Table of formation energy, c-axis product of resistivity and mean free path and c-axis Drude plasma energy for crystals of space group I4/mmm

For 11 crystals of space group I4/mmm, the table gives the formation energy, c-axis product of resistivity and mean free path and c-axis Drude plasma energy as calculated with PBE in VASP. The mean atomic mass follows from the formula alone and was not calculated.

| crystal | formation energy (eV/atom) | mean atomic mass (u) | c-axis product of resistivity and mean free path (×10⁻¹⁶ Ω m²) | c-axis Drude plasma energy (eV) |
|---|---|---|---|---|
| Li2PdH2 | -0.4347 | 24.5 | 393.91 | 1.0 |
| SrGa4 | -0.4170 | 73.3 | 42.41 | 3.1 |
| Zr2VN3 | -1.4435 | 45.9 | 27.36 | 3.4 |
| TaNi2 | -0.3375 | 99.4 | 15.35 | 3.8 |
| LaNi2B2C | -0.4667 | 48.3 | 18.89 | 3.9 |
| LaCo2Ge2 | -0.5862 | 80.4 | 9.26 | 4.8 |
| CoNi2Cu2 | 0.0913 | 60.7 | 10.09 | 5.1 |
| Sc2BC2 | -0.6223 | 24.9 | 10.33 | 5.2 |
| Co2Pd | 0.0434 | 74.8 | 12.51 | 5.3 |
| CaPd2P2 | -0.8568 | 63.0 | 9.71 | 6.0 |
| LaC2 | -0.2567 | 54.3 | 9.77 | 6.4 |

In most cases, a crystal with a larger c-axis product of resistivity and mean free path has a lower c-axis Drude plasma energy. Compare Co2Pd and LaCo2Ge2: the c-axis product of resistivity and mean free path of Co2Pd is larger (12.51 ×10⁻¹⁶ Ω m² against 9.26 ×10⁻¹⁶ Ω m²), but its c-axis Drude plasma energy is higher (5.3 eV against 4.8 eV). The largest c-axis product of resistivity and mean free path belongs to Li2PdH2 at 393.91 ×10⁻¹⁶ Ω m², the smallest c-axis product of resistivity and mean free path to LaCo2Ge2 at 9.26 ×10⁻¹⁶ Ω m². The 3 crystals that contain palladium have a mean c-axis product of resistivity and mean free path of 138.71 ×10⁻¹⁶ Ω m², the others one of 17.93 ×10⁻¹⁶ Ω m².